### A table of electronic permittivity and band gap for crystals that contain oxygen

For 10 crystals that contain oxygen I computed the electronic permittivity and band gap with r2SCAN+D3(BJ) in the unnamed plane-wave code. The table gives the results. I used structures that had been relaxed beforehand with r2SCAN.

```json
[
  {"crystal": "Si2GeSnO8", "structure": "P1", "electronic relative permittivity": 2.589, "band gap (eV)": 3.9},
  {"crystal": "BaSrO4", "structure": "Cmmm", "electronic relative permittivity": 3.236, "band gap (eV)": 3.1},
  {"crystal": "MgSnO3", "structure": "R-3", "electronic relative permittivity": 3.565, "band gap (eV)": 3.5},
  {"crystal": "ThHf2O6", "structure": "C2/m", "electronic relative permittivity": 4.008, "band gap (eV)": 5.6},
  {"crystal": "ZrO2", "structure": "C2/m", "electronic relative permittivity": 4.009, "band gap (eV)": 5.0},
  {"crystal": "GeO2", "structure": "rutile", "electronic relative permittivity": 4.014, "band gap (eV)": 2.5},
  {"crystal": "GeSn3O8", "structure": "Immm", "electronic relative permittivity": 4.148, "band gap (eV)": 1.8},
  {"crystal": "ZrHfO4", "structure": "Pc", "electronic relative permittivity": 4.699, "band gap (eV)": 4.3},
  {"crystal": "Sc2TaNbO8", "structure": "P2", "electronic relative permittivity": 4.827, "band gap (eV)": 4.2},
  {"crystal": "ThTi2O6", "structure": "C2/m", "electronic relative permittivity": 5.052, "band gap (eV)": 3.4}
]
```

The band gap and the electronic permittivity do not appear to be related in any clear way here. At the top of the range in band gap is ThHf2O6 with 5.6 eV, at the bottom GeSn3O8 with 1.8 eV. Averaged over the 3 crystals that contain germanium, the band gap is 2.7 eV, against 4.2 eV for the rest.